# Films that contain magnesium: ionisation energy, electron affinity and mean nearest-neighbour distance

The numbers below are calculated, not measured: ionisation energy, electron affinity and mean nearest-neighbour distance for 12 films that contain magnesium, obtained with LDA in VASP 6.6.1.

```
crystal,crystal structure,film,ionisation energy (eV),electron affinity (eV),mean nearest-neighbour distance (Å)
Mg2Ge(110),antifluorite,11.2 Å,4.090,4.0,2.6978
Mg4SiGe(101),P4/mmm,10.9 Å,3.479,3.1,2.6832
Mg3ZnS4(110),P4/mmm,12.7 Å,5.386,4.2,2.4841
Mg2SeS(11-20),R3m,10.1 Å,6.372,3.5,2.4147
MgZn2S3(010),Cm,17.2 Å,6.139,3.7,2.2981
MgZn4S5(11-20),R3m,5.7 Å,6.134,3.8,2.2594
Mg3Zn2O5(100),C2/m,12.8 Å,4.308,4.2,1.9957
MgSnO3(0001),R-3,13.9 Å,6.296,3.2,1.9932
MgGaInO4(11-20),R3m,6.6 Å,6.383,4.5,1.9316
Mg3ZnO4(11-20),P3m1,6.4 Å,5.696,3.3,1.8951
MgF2(001),rutile,4.5 Å,7.760,2.1,1.8718
MgZn2O3(11-20),P3m1,4.8 Å,5.918,4.0,1.8688
```

Electron affinity and ionisation energy don't seem to be connected in any obvious way here. Of all the entries, MgF2(001) has the smallest electron affinity (2.1 eV), while MgGaInO4(11-20) has the largest (4.5 eV).